A look at crystals of three elements through their densities of states near the Fermi level

None of the numbers in this table were measured. They are the densities of states near the Fermi level of 14 crystals of three elements, computed with r2SCAN in the unnamed plane-wave code. These calculations start from structures that had already been relaxed, using r2SCAN+D3(BJ) rather than the method applied here. Unlike the other columns, the mean atomic mass requires no calculation of the crystal. The formula alone fixes it.

```
crystal          DOS within 0.2 eV of the Fermi level (states/eV per atom)  mean atomic mass (u)
TiClO (Pmmn)                                                          0.52                 33.11
Ga2PN (P-6m2)                                                         0.02                 46.11
NbMoS4 (Cm)                                                           0.46                 52.85
Nb3SeS5 (R3)                                                          0.60                 57.55
CuSn3O4 (Pmm2)                                                        0.21                 60.46
NbSeS (R3m)                                                           0.91                 67.98
ScAuO2 (P4/mmm)                                                       0.47                 68.48
NbW2S6 (Cm)                                                           0.30                 72.55
InAuO2 (P4/mmm)                                                       0.35                 85.95
TaSeS (R3m)                                                           0.75                 97.33
ReSeS (R3m)                                                           0.97                 99.08
TaPtSe4 (P2/m)                                                        0.51                115.32
HfTiTe6 (Pm)                                                          0.27                123.99
TaPtTe4 (P2/m)                                                        0.56                147.74
```

The density of states near the Fermi level ranges from 0.02 states/eV per atom for Ga2PN up to 0.97 states/eV per atom for ReSeS. The density of states near the Fermi level does not appear to follow the mean atomic mass in any clear way for this set of crystals. The 5 crystals that contain selenium have a mean density of states near the Fermi level of 0.75 states/eV per atom, while the rest average 0.35 states/eV per atom.